The net spin moments per atom of crystals of space group P-6m2 that contain sulfur

For 8 crystals of space group P-6m2 that contain sulfur, the table gives the net spin moments per atom as calculated with r2SCAN. The calculations were run in Quantum ESPRESSO 7.5. The calculations start from structures that were relaxed earlier with PBE+D3(BJ). Unlike the other columns, the mean atomic mass needs no calculation, since it is fixed by the formula alone.

| crystal | net moment per atom (μB) | mean atomic mass (u) |
|---|---|---|
| TaReS4 | 0.00 | 82.57 |
| NbReS4 | 0.09 | 67.89 |
| VWS4 | 0.16 | 60.50 |
| VWMo2S8 | 0.08 | 56.93 |
| NbVMo2S8 | 0.08 | 49.35 |
| NbFeS4 | 0.45 | 46.17 |
| NbMnS4 | 0.57 | 46.01 |
| VMoS4 | 0.16 | 45.86 |

As a general tendency, the net spin moment per atom and the mean atomic mass move in opposite directions: crystals whose net spin moment per atom is larger usually have a lower mean atomic mass. One exception is VWS4 compared with NbVMo2S8: its net spin moment per atom is larger, 0.16 μB against 0.08 μB, but its mean atomic mass of 60.50 u is higher than the 49.35 u of NbVMo2S8. The largest net spin moment per atom in the table belongs to NbMnS4 (0.57 μB), and the smallest to TaReS4 (0.00 μB). Among the crystals, 4 contain niobium. Their mean net spin moment per atom is 0.30 μB, compared with 0.10 μB for the remaining ones.